### Work function, density of states near the Fermi level, mean nearest-neighbour distance and surface energy across films that contain titanium

The numbers below are calculated, not measured: work function, density of states near the Fermi level, mean nearest-neighbour distance and surface energy for 18 films that contain titanium, obtained with LDA in GPAW 26.7.0.

```
crystal          crystal structure    film  work function (eV)  DOS within 0.2 eV of the Fermi level (states/eV per atom)  mean nearest-neighbour distance (Å)  surface energy (J/m²)
ZrTiN2(110)                 P4/mmm   8.8 Å               2.629                                                      0.438                                2.083                   1.66
TiO(10-10)                   P-62m  15.6 Å               3.910                                                      0.431                                1.987                   2.38
NaTiAsCl(11-20)                R3m   5.2 Å               3.982                                                      0.578                                2.468                   0.52
TiTaGe2(010)                  Amm2   8.9 Å               4.015                                                      0.788                                2.608                   1.94
HfTiN2(11-20)                P-6m2   7.5 Å               4.060                                                      0.610                                2.051                   3.18
ZrTiSi2(010)                P2_1/m   5.5 Å               4.137                                                      0.542                                2.469                   2.17
TiTaSi2(010)                  Cmmm  11.1 Å               4.176                                                      0.595                                2.550                   1.60
TiSiGe(010)                   Fdd2   6.4 Å               4.189                                                      0.971                                2.569                   2.06
TiCu(110)                   P4/mmm   5.6 Å               4.192                                                      1.414                                2.558                   2.07
HfTiGe2(010)                  Amm2   3.8 Å               4.279                                                      1.141                                2.645                   2.00
HfTiSi3Ge(100)                  C2   4.3 Å               4.313                                                      0.576                                2.480                   1.77
Ti2Ag(001)                  I4/mmm   5.9 Å               4.353                                                      2.096                                2.802                   2.99
TiMoSi4(110)                  F222   8.0 Å               4.476                                                      0.517                                2.464                   2.69
YTi2Ga4(101)                I4/mmm  12.5 Å               4.656                                                      0.821                                2.619                   1.62
TiRu(110)                CsCl type  12.8 Å               4.708                                                      0.617                                2.569                   2.96
TiWC2(10-10)                  R-3m   4.4 Å               4.757                                                      0.470                                1.975                   4.05
TiVSi4(001)                   P2/c  11.5 Å               4.894                                                      0.539                                2.432                   2.30
TiNbO4(100)                   Cmmm   9.9 Å               4.972                                                      0.452                                1.896                   1.17
```

The mean nearest-neighbour distance ranges from 1.896 Å for TiNbO4(100) up to 2.802 Å for Ti2Ag(001). There is a general tendency for the density of states near the Fermi level to be higher when the mean nearest-neighbour distance is larger, but it is a tendency, not a strict rule. For ZrTiSi2(010) and HfTiN2(11-20), the mean nearest-neighbour distance is 2.469 Å and 2.051 Å, and the density of states near the Fermi level is 0.542 states/eV per atom and 0.610 states/eV per atom. Here the crystal with the larger mean nearest-neighbour distance has the lower density of states near the Fermi level, against the tendency.